Crystals of space group R3m: calculated mean nearest-neighbour distance and effective hole mass

The table below collects the mean nearest-neighbour distance and effective hole mass of 13 crystals of space group R3m, all of which were calculated at the PBEsol level with Quantum ESPRESSO.

| crystal | mean nearest-neighbour distance (Å) | hole mass (mₑ) |
|---|---|---|
| ZrHfGe2O6 | 1.990 | 1.45 |
| HfSiGe4N8 | 1.931 | 0.79 |
| B12SbP | 1.790 | 0.65 |
| Al4InP5 | 2.377 | 0.36 |
| InAlN2 | 1.951 | 0.33 |
| Al5SbAs4 | 2.475 | 0.26 |
| Al5As4P | 2.429 | 0.26 |
| Zn5Cd2Te7 | 2.654 | 0.23 |
| Al2SbP | 2.446 | 0.22 |
| GePb4Te4Se | 3.073 | 0.21 |
| Ga5As2P3 | 2.376 | 0.15 |
| AlIn6As2P5 | 2.527 | 0.10 |
| SiSn | 2.528 | 0.10 |

Those 3 crystals in the table that contain germanium show a mean effective hole mass of 0.82 mₑ, the rest one of 0.27 mₑ. On the whole, the effective hole mass and the mean nearest-neighbour distance move in opposite directions: where the effective hole mass is larger, the mean nearest-neighbour distance is usually smaller. A counterexample is provided by Al5SbAs4, whose effective hole mass is larger than that of Ga5As2P3 (0.26 mₑ against 0.15 mₑ) while its mean nearest-neighbour distance is larger (2.475 Å against 2.376 Å).